The table below lists the energy above the bulk and layer spacing of 9 sheets that contain iodine, calculated with PBE+D3(BJ) in GPAW.

| crystal | form | energy above the bulk (J/m²) | layer spacing (Å) |
|---|---|---|---|
| PtPI | 4 layers | 0.8 | 5.35 |
| RhAsI | 2 layers | 0.8 | 5.43 |
| TiPI | 3 layers | 0.7 | 6.06 |
| ZrPI | 4 layers | 0.7 | 6.30 |
| CrI2 | 2 layers | 0.3 | 6.63 |
| AsI3 | 2 layers | 0.2 | 6.83 |
| CdI2 | 2 layers | 0.2 | 6.86 |
| PbI2 | 3 layers | 0.2 | 6.99 |
| NaGeI3 | 2 layers | 0.3 | 7.07 |

For most pairs of crystals, the one with the higher energy above the bulk has the smaller layer spacing. NaGeI3 and AsI3 run against this tendency. NaGeI3 has the higher energy above the bulk of the two (0.3 J/m² and 0.2 J/m²), while its layer spacing is larger (7.07 Å and 6.83 Å). Of the crystals in the table, 3 contain phosphorus. Their mean layer spacing is 5.90 Å, against 6.63 Å for the others.